**Calculated gap between filled and empty levels, defect formation energy and outward shift of the neighbours of point defects in crystals that contain selenium**

The table lists the gap between filled and empty levels, defect formation energy and outward shift of the neighbours of 12 point defects in crystals that contain selenium, calculated with PBEsol in the unnamed code.

```json
[
  {"crystal": "BaAl2Se2S2", "crystal structure": "Cccm", "defect": "Se vacancy, cell of 41 atoms", "gap between filled and empty levels (eV)": 2.138, "defect formation energy (eV)": 3.215, "mean outward shift of neighbours (Å)": -0.2},
  {"crystal": "Zn6Se5S", "crystal structure": "P3m1", "defect": "Se vacancy (site 2 of 5), cell of 35 atoms", "gap between filled and empty levels (eV)": 1.407, "defect formation energy (eV)": 3.553, "mean outward shift of neighbours (Å)": -0.4},
  {"crystal": "Cd5TeSe2S2", "crystal structure": "I-4m2", "defect": "Se vacancy, cell of 29 atoms", "gap between filled and empty levels (eV)": 0.781, "defect formation energy (eV)": 2.658, "mean outward shift of neighbours (Å)": -0.4},
  {"crystal": "ZnCd2TeSe2", "crystal structure": "Cm", "defect": "Se vacancy (next to 1 Cd and 3 Zn), cell of 35 atoms", "gap between filled and empty levels (eV)": 0.777, "defect formation energy (eV)": 2.772, "mean outward shift of neighbours (Å)": 0.0},
  {"crystal": "Cd2Hg2TeSe3", "crystal structure": "Pm", "defect": "Te vacancy, cell of 31 atoms", "gap between filled and empty levels (eV)": 0.627, "defect formation energy (eV)": 1.249, "mean outward shift of neighbours (Å)": -0.1},
  {"crystal": "Mg2Zn3TeSe4", "crystal structure": "R3m", "defect": "Te-on-Se antisite (site 4 of 4), cell of 40 atoms", "gap between filled and empty levels (eV)": 0.575, "defect formation energy (eV)": 0.995, "mean outward shift of neighbours (Å)": 0.1},
  {"crystal": "Hf3SnSe2S6", "crystal structure": "–", "defect": "S vacancy (next to 2 Hf and 1 Sn), sheet, cell of 35 atoms", "gap between filled and empty levels (eV)": 0.548, "defect formation energy (eV)": 1.479, "mean outward shift of neighbours (Å)": 0.2},
  {"crystal": "Zn5Te2Se2S", "crystal structure": "R3m", "defect": "Se-on-Te antisite (site 1 of 2), cell of 30 atoms", "gap between filled and empty levels (eV)": 0.418, "defect formation energy (eV)": -0.672, "mean outward shift of neighbours (Å)": -0.1},
  {"crystal": "Cd2SeS", "crystal structure": "P4/mmm", "defect": "S-on-Se antisite, cell of 32 atoms", "gap between filled and empty levels (eV)": 0.000, "defect formation energy (eV)": -0.224, "mean outward shift of neighbours (Å)": -0.1},
  {"crystal": "Sb4Te2SeS3", "crystal structure": "–", "defect": "Te-on-Sb antisite (site 1 of 4), sheet, cell of 20 atoms", "gap between filled and empty levels (eV)": 0.000, "defect formation energy (eV)": 1.162, "mean outward shift of neighbours (Å)": 0.1},
  {"crystal": "Mg4Hg2Te3Se3", "crystal structure": "P3m1", "defect": "Mg-on-Hg antisite (next to 4 Te), cell of 48 atoms", "gap between filled and empty levels (eV)": 0.000, "defect formation energy (eV)": -1.395, "mean outward shift of neighbours (Å)": 0.0},
  {"crystal": "InAgGeSe4", "crystal structure": "I-4", "defect": "Ag vacancy, cell of 34 atoms", "gap between filled and empty levels (eV)": 0.000, "defect formation energy (eV)": 1.140, "mean outward shift of neighbours (Å)": -0.2}
]
```

Crystals with a larger gap between filled and empty levels tend to have a higher defect formation energy as well. A departure from this pattern appears for the Se-on-Te antisite in Zn5Te2Se2S and the Te-on-Sb antisite in Sb4Te2SeS3. The gap between filled and empty levels is larger for the Se-on-Te antisite in Zn5Te2Se2S (0.418 eV) than for the Te-on-Sb antisite in Sb4Te2SeS3 (0.000 eV), yet the defect formation energy is lower for the Se-on-Te antisite in Zn5Te2Se2S (-0.672 eV) than for the Te-on-Sb antisite in Sb4Te2SeS3 (1.162 eV). The Se vacancy in Zn6Se5S shows the highest defect formation energy, 3.553 eV. At the other end, the Mg-on-Hg antisite in Mg4Hg2Te3Se3 has the lowest defect formation energy, -1.395 eV. The defects considered are neutral. Defect energies are given for atoms exchanged with the pure elements.